Calculated density and volume per atom for crystals that contain carbon

9 crystals that contain carbon with their density and volume per atom, calculated with PET-OMAD-S in UPET. Mean atomic mass: from the formula, not from the calculations.

| crystal | mean atomic mass (u) | density (g/cm³) | volume per atom (Å³) |
|---|---|---|---|
| Zr3HfCN3 (Amm2) | 63.3 | 8.824 | 11.91 |
| Si3C5 (P3m1) | 18.0 | 3.318 | 9.03 |
| TiVMoC2 (R3m) | 43.8 | 6.669 | 10.89 |
| GaC (P6_3/mmc) | 40.9 | 5.469 | 12.41 |
| HfTa2SiC4 (P3m1) | 77.1 | 9.504 | 13.46 |
| Ti3Mo3Si2C4 (P3m1) | 44.6 | 6.354 | 11.67 |
| HfTa2C3 (P-3m1) | 96.1 | 14.104 | 11.31 |
| Zr2Hf2WC5 (R-3m) | 78.3 | 10.916 | 11.92 |
| Ti2VC2N (P-3m1) | 30.8 | 5.515 | 9.27 |

Density ranges from 3.318 g/cm³ for Si3C5 to 14.104 g/cm³ for HfTa2C3. Density and mean atomic mass tend to rise together in this table.

Against the trend, TiVMoC2 has a higher density than Ti3Mo3Si2C4, 6.669 g/cm³ against 6.354 g/cm³, while its mean atomic mass of 43.8 u is lower than the 44.6 u of Ti3Mo3Si2C4. More room per atom (11.67 Å³ for Ti3Mo3Si2C4, 10.89 Å³ for TiVMoC2) makes Ti3Mo3Si2C4 the less dense crystal, even with heavier atoms. Averaged over the 4 crystals that contain hafnium, density is 10.837 g/cm³. The remaining crystals average 5.465 g/cm³.